Elastic constant C33 and elastic constant C13, crystals of two elements

9 crystals of two elements with their elastic constant C33 and elastic constant C13, calculated with SevenNet-l3i5 in SevenNet 0.13.0.

```
crystal  structure  C33 (GPa)  C13 (GPa)
Al2Re    CdI2 type        472      146.4
MnNi2       I4/mmm        359      174.0
NbCu          R-3m        296       56.5
Co7W        P4/mmm        270      184.1
NbGe2       I4/mmm        260       64.9
Al2Co    CdI2 type        204      134.2
Al3Mo       I4/mmm        198       92.9
SiO2        P3_221         87        8.2
CrPb2       P6_222         54       32.5
```

Elastic constant C13 and elastic constant C33 tend to rise together in this table. An exception is Al2Co: its elastic constant C13 is higher than that of NbCu (134.2 GPa against 56.5 GPa), yet its elastic constant C33 is lower (204 GPa against 296 GPa).

Co7W and Al2Re are a further exception: Co7W has the higher elastic constant C13 (184.1 GPa against 146.4 GPa), yet its elastic constant C33 is lower (270 GPa against 472 GPa). Co7W has the highest elastic constant C13 (184.1 GPa), and SiO2 has the lowest elastic constant C13 (8.2 GPa).